A table of crystals of space group P6_3mc and their elastic constant C33, Young's modulus and elastic constant C13

We calculated the elastic constant C33, Young's modulus and elastic constant C13 for 12 crystals of space group P6_3mc with PBEsol in the unnamed code, and the results are listed below.

```
crystal	C33 (GPa)	Young's modulus (GPa)	C13 (GPa)
H4NF	43.85	17.82	27.32
NaHgP	37.68	35.36	5.83
ZnHgSe2	100.99	51.58	39.75
Zn3HgTe4	92.88	54.01	27.60
Zn2CdS3	136.04	70.10	46.73
Zn2CdO3	210.76	79.75	101.42
LiYGe	114.26	133.84	36.06
YScCO	237.80	169.31	99.54
ZrNiGe	233.03	227.98	96.68
AlGa2N3	380.61	278.18	96.34
SiC	545.32	435.78	58.33
MoN	794.94	578.41	242.44
```

- There is a tendency here: a higher Young's modulus usually goes along with a higher elastic constant C33.
- NaHgP and H4NF go against this. With 35.36 GPa, NaHgP has the higher Young's modulus (for H4NF it is 17.82 GPa), but the elastic constant C33 of NaHgP, 37.68 GPa, is lower than that of H4NF, 43.85 GPa.
- We can split the table into two groups: 3 crystals that contain mercury, with a mean Young's modulus of 46.98 GPa, and the rest, with a mean of 221.24 GPa.